The table below lists the change in volume per atom and distance to the site's neighbours of 6 point defects in crystals that contain aluminium, all calculated with HSE12 in the unnamed code.

| crystal | crystal structure | defect | change in volume (%) | mean distance to neighbours (Å) |
|---|---|---|---|---|
| AlAgTe2 | I-42d | Bi-doped, cell of 32 atoms | 0.623 | 2.81 |
| AlPt3 | Cu3Au type | Sn-doped, cell of 32 atoms | 1.364 | 2.80 |
| Al | I4/mmm | 6.25% Ir | -3.835 | 2.77 |
| Sc2AlSi2 | P4/mbm | Cd-doped, cell of 30 atoms | 1.182 | 2.68 |
| Al4SeC2S | I-4 | Sb-doped, cell of 64 atoms | 0.961 | 2.58 |
| AlCo2Si2 | P-3m1 | Zn-doped, cell of 45 atoms | 0.148 | 2.37 |

Of all the crystals in the table, Bi-doped AlAgTe2 has the largest distance to the site's neighbours, at 2.81 Å, and Zn-doped AlCo2Si2 the smallest distance to the site's neighbours, at 2.37 Å. There is no obvious tendency connecting change in volume per atom and distance to the site's neighbours in this table, so one cannot be used to guess the other.